Surface energy and band gap of films that contain titanium

The table below lists surface energy and band gap for 8 films that contain titanium, all calculated with r2SCAN+rVV10 in the unnamed plane-wave code.

```json
[
  {"crystal": "Cs2TiBr3Cl3(11-20)", "crystal structure": "R3m", "film": "7.4 Å", "surface energy (J/m²)": 0.19, "band gap (eV)": 2.16},
  {"crystal": "TiGeO4(100)", "crystal structure": "Cmmm", "film": "6.4 Å", "surface energy (J/m²)": 0.79, "band gap (eV)": 3.25},
  {"crystal": "Ti2CoNi2Si4(11-20)", "crystal structure": "P3m1", "film": "5.8 Å", "surface energy (J/m²)": 2.38, "band gap (eV)": 0.00},
  {"crystal": "KLaTiO4(100)", "crystal structure": "P4/nmm", "film": "5.7 Å", "surface energy (J/m²)": 1.18, "band gap (eV)": 2.78},
  {"crystal": "TiSi(100)", "crystal structure": "Cmmm", "film": "5.4 Å", "surface energy (J/m²)": 1.85, "band gap (eV)": 0.00},
  {"crystal": "TiO2(110)", "crystal structure": "Pbcn", "film": "10.5 Å", "surface energy (J/m²)": 1.36, "band gap (eV)": 3.04},
  {"crystal": "Ti2In5(100)", "crystal structure": "P4/mbm", "film": "5.0 Å", "surface energy (J/m²)": 1.44, "band gap (eV)": 0.00},
  {"crystal": "TiFe2Si(110)", "crystal structure": "Heusler", "film": "8.0 Å", "surface energy (J/m²)": 3.33, "band gap (eV)": 0.00}
]
```

Crystals with a higher surface energy tend to have a smaller band gap. Compared with Cs2TiBr3Cl3(11-20), TiO2(110) has a higher surface energy, 1.36 J/m² against 0.19 J/m². Even so, its band gap of 3.04 eV is larger than that of Cs2TiBr3Cl3(11-20), 2.16 eV. Among the 3 crystals that contain silicon, the surface energy averages 2.52 J/m². The remaining crystals average 0.99 J/m².